Debye temperature, density and estimated Vickers hardness of elemental crystals

The table lists the Debye temperature, density and estimated Vickers hardness of 9 elemental crystals, calculated with LDA in CP2K.

| crystal | elastic Debye temperature (K) | density (g/cm³) | estimated Vickers hardness (GPa) |
|---|---|---|---|
| Sn (diamond) | 222.15 | 5.978 | 4.20 |
| Sn (P6_3/mmc) | 222.28 | 5.986 | 4.20 |
| Si (C2/m) | 599.40 | 2.296 | 8.52 |
| Si (Ia-3) | 639.84 | 2.646 | 10.23 |
| Si (P6_3/mmc) | 637.41 | 2.385 | 9.77 |
| C (diamond) | 2268.19 | 3.615 | 83.15 |
| Ge (diamond) | 371.18 | 5.517 | 8.31 |
| Ge (P6_3/mmc) | 367.13 | 5.527 | 8.12 |
| Si (Cmcm) | 566.25 | 2.215 | 7.48 |

There is a tendency for a higher Debye temperature to go with a higher estimated Vickers hardness. Si (Cmcm) and Ge (diamond) go against this tendency. The Debye temperature of Si (Cmcm) is higher (566.25 K against 371.18 K), while its estimated Vickers hardness is lower: 7.48 GPa against 8.31 GPa. Of the crystals in the table, C has the highest Debye temperature at 2268.19 K, and Sn (diamond) has the lowest, at 222.15 K.